We ran WC in FLEUR on 7 crystals of four elements. What came out is the effective electron mass and band gap you see in the table. One thing to know: the crystal structures came from an earlier relaxation with r2SCAN. The mean atomic mass is here for reference. It's fixed by the formula, not computed.

| crystal | mean atomic mass (u) | electron mass (mₑ) | band gap (eV) |
|---|---|---|---|
| BaHf2PbO6 (P4/mmm) | 79.75 | 0.7 | 3.426 |
| BaCaZr2O6 (Cmmm) | 45.59 | 0.5 | 3.121 |
| HfTiPb2O6 (R3m) | 73.68 | 1.2 | 2.543 |
| ZrSnPb2O6 (Fm-3m) | 72.03 | 0.3 | 2.473 |
| ScAl2Ag3O6 (C2/m) | 43.21 | 0.5 | 1.574 |
| Sr2GaSbO6 (Fm-3m) | 46.27 | 0.2 | 1.074 |
| AlCuNF (P3m1) | 30.88 | 0.5 | 0.713 |

The band gap runs from 0.713 eV for AlCuNF up to 3.426 eV for BaHf2PbO6. Put the mean atomic mass next to the band gap. Mostly, when one goes up, so does the other. The trend isn't perfect. Compare ZrSnPb2O6 with BaCaZr2O6. Mean atomic mass: 72.03 u and 45.59 u. Band gap: 2.473 eV and 3.121 eV. So ZrSnPb2O6 has the higher mean atomic mass, but its band gap is smaller. BaCaZr2O6 and Sr2GaSbO6 have nearly equal mean atomic masses, 45.59 u and 46.27 u. Their band gaps differ clearly, 3.121 eV and 1.074 eV. Average the band gap over the 3 crystals that contain lead. You get 2.814 eV. Over the rest, 1.621 eV.